Point defects in crystals that contain selenium and their calculated change in volume per atom and distance to the site's neighbours

Calculations with rVV10 in the unnamed plane-wave code provide the change in volume per atom and distance to the site's neighbours of the 16 point defects in crystals that contain selenium compiled below.

| crystal | crystal structure | defect | change in volume (%) | mean distance to neighbours (Å) |
|---|---|---|---|---|
| GaSe | P6_3/mmc | Bi-doped, cell of 32 atoms | 1.8 | 2.75 |
| HfSe2 | CdI2 type | 5.56% In | 0.2 | 2.80 |
| NbWSe4 | P-6m2 | V-doped, cell of 24 atoms | 0.0 | 2.55 |
| Ga8Se5S3 | P3m1 | P-doped, cell of 48 atoms | -0.3 | 2.37 |
| TiNbSe | P4/nmm | Te-doped, cell of 24 atoms | 2.2 | 2.86 |
| WMo3Te7Se | P3m1 | P-doped, cell of 48 atoms | -0.8 | 2.42 |
| W3MoSe8 | Imm2 | V-doped, cell of 24 atoms | -0.5 | 2.53 |
| NbWTeSe3 | P3m1 | 11.1% Bi | -0.2 | 3.09 |
| InSe | P-6m2 | C-doped, cell of 32 atoms | -2.4 | 2.20 |
| TaSe2 | R3m | Bi-doped, cell of 24 atoms | 1.2 | 3.01 |
| NbSe2 | P6_3/mmc | Cl-doped, cell of 24 atoms | -0.2 | 2.64 |
| Ge8Te3Se3S2 | Pm | 12.5% Bi | 1.9 | 3.08 |
| Ge2SnPbSe4 | Pm | In-doped, +2.25% biaxial strain in the (001) plane, cell of 32 atoms | 0.2 | 2.91 |
| WSe2 | P6_3/mmc | Cr-doped, cell of 24 atoms | -0.8 | 2.50 |
| Sn2SeS | Pmn2_1 | 25% Al | -2.5 | 2.43 |
| Mo2TeSeS2 | P3m1 | 25% I | -0.1 | 2.83 |

In most cases, the distance to the site's neighbours is larger where the change in volume per atom is larger. Comparing Bi-doped GaSe with NbWTeSe3 with 11.1% Bi gives a counterexample. The change in volume per atom of Bi-doped GaSe (1.8 %) exceeds that of NbWTeSe3 with 11.1% Bi (-0.2 %), while the distance to the site's neighbours of Bi-doped GaSe (2.75 Å) is smaller than that of NbWTeSe3 with 11.1% Bi (3.09 Å). The distance to the site's neighbours of NbWTeSe3 with 11.1% Bi, 3.09 Å, is the largest distance to the site's neighbours in the set. At the other end lies C-doped InSe, with 2.20 Å.